## Lattice parameter a, density and lattice parameter b of crystals of space group Pmn2_1 that contain hydrogen

I ran PET-OMat-S calculations in UPET 0.3.1 for 6 crystals of space group Pmn2_1 that contain hydrogen, and the table collects their lattice parameter a, density and lattice parameter b.

```
crystal  a (Å)  density (g/cm³)   b (Å)
InHO2     3.33              5.9  4.6548
CaPbH4    3.62              5.3  6.0853
GaHO2     3.00              5.2  4.4008
AlHO2     2.86              3.4  4.2661
BaCaH4    3.95              3.3  6.4168
SrCaH4    3.74              2.7  6.1290
```

I checked the order: by lattice parameter a and by lattice parameter b, every crystal lands in the same place. Of all entries, BaCaH4 has the largest lattice parameter a, at 3.95 Å, and AlHO2 has the smallest, at 2.86 Å. Of the entries, 3 contain calcium. Their mean lattice parameter a is 3.77 Å, while the other crystals come to 3.06 Å.